## Computed elastic constant C11, elastic constant C33 and density for crystals that contain carbon

Calculated values of elastic constant C11, elastic constant C33 and density for 10 crystals that contain carbon are collected in the table. The calculations used PET-OMAD-S in UPET 0.3.1.

| crystal | structure | C11 (GPa) | C33 (GPa) | density (g/cm³) |
|---|---|---|---|---|
| Sc2CS | P3m1 | 102.37 | 121.7 | 2.9 |
| ZrSi6Ge2C5 | R3m | 167.86 | 174.0 | 4.0 |
| TiGeSnC | P3m1 | 111.76 | 198.8 | 5.7 |
| HfGeSnC | P3m1 | 145.80 | 229.8 | 8.3 |
| Ti3GaC2 | P6_3/mmc | 323.32 | 271.7 | 5.4 |
| MoSiC2 | P-4m2 | 326.86 | 339.0 | 5.3 |
| Nb2AsC | P6_3/mmc | 319.46 | 346.0 | 8.1 |
| TiWSi2C4 | P3m1 | 338.10 | 398.3 | 6.0 |
| Nb2V2WC5 | R-3m | 493.48 | 453.0 | 8.9 |
| W2SiC | P-6m2 | 429.29 | 479.2 | 13.7 |

At the top of the range, Nb2V2WC5 reaches an elastic constant C11 of 493.48 GPa. At the bottom stands Sc2CS with 102.37 GPa. The elastic constant C33 and the elastic constant C11 tend to rise together: a crystal whose elastic constant C33 is higher usually has a higher elastic constant C11. TiGeSnC runs against this: its elastic constant C33 is higher than that of ZrSi6Ge2C5 (198.8 GPa against 174.0 GPa), yet its elastic constant C11, 111.76 GPa, is lower than the 167.86 GPa of ZrSi6Ge2C5.